Below, the formation energy and band gap on the k-point mesh of 8 crystals of space group P-4m2 are shown. These values were obtained from PBE+U calculations in VASP. A gap below 0.1 eV counts as zero. The mean atomic mass was not calculated here. It is given by the chemical formula alone.

\begin{tabular}{lrrr}
\hline
crystal & formation energy (eV/atom) & gap on the k-point mesh (eV) & mean atomic mass (u) \\
\hline
Eu2Ga7Ag & -0.421 & 0.0 & 90 \\
Mn7Cd4CoO16 & -1.653 & 0.0 & 41 \\
Zn3Fe8CoO16 & -1.718 & 1.3 & 34 \\
MnZn3Fe8O16 & -1.772 & 1.7 & 34 \\
MgZn3Fe8O16 & -1.843 & 2.2 & 33 \\
MnFeF4 & -2.719 & 3.2 & 31 \\
RbK3Cr2F12 & -2.972 & 1.9 & 30 \\
Rb3KCr2F12 & -2.977 & 1.9 & 35 \\
\hline
\end{tabular}

The crystals that contain fluorine number 3. A mean band gap on the k-point mesh of 2.3 eV is found for them, against 1.0 eV for the rest. When the crystals are compared, a higher formation energy is usually matched by a smaller band gap on the k-point mesh. Against this tendency, the band gap on the k-point mesh of MnFeF4 (3.2 eV) is larger than that of Rb3KCr2F12 (1.9 eV), although MnFeF4 has a higher formation energy (-2.719 eV/atom against -2.977 eV/atom).

These results do not establish that all of the crystals can be made. Some exist only on paper.